Below you'll find 7 crystals that contain magnesium with their minimum optical phonon frequency and effective hole mass. These are calculated values. The method was PBEsol, run in VASP 6.6.1.

| crystal | structure | min. optical phonon at Γ (cm⁻¹) | hole mass (mₑ) |
|---|---|---|---|
| MgMnCd2S4 | Pm | 42 | 0.506 |
| MgGePN | P3m1 | 136 | 0.324 |
| Mg3Cd2O5 | Immm | 89 | 1.536 |
| Mg3Hg2Te5 | I-4m2 | 20 | 0.237 |
| MgCd4Te2Se3 | R3m | 22 | 0.179 |
| Mg2ZnCdTe4 | Pm | 34 | 0.240 |
| Mg2Cd2Te3Se | C2 | 41 | 0.285 |

Crystals with a higher minimum optical phonon frequency mostly have a larger effective hole mass as well. It is a tendency, not a strict rule. MgGePN is one case that doesn't fit. Its minimum optical phonon frequency of 136 cm⁻¹ is higher than the 42 cm⁻¹ of MgMnCd2S4. Its effective hole mass of 0.324 mₑ is smaller than the 0.506 mₑ of MgMnCd2S4. For effective hole mass, Mg3Cd2O5 is at the top with 1.536 mₑ. MgCd4Te2Se3 is at the bottom with 0.179 mₑ.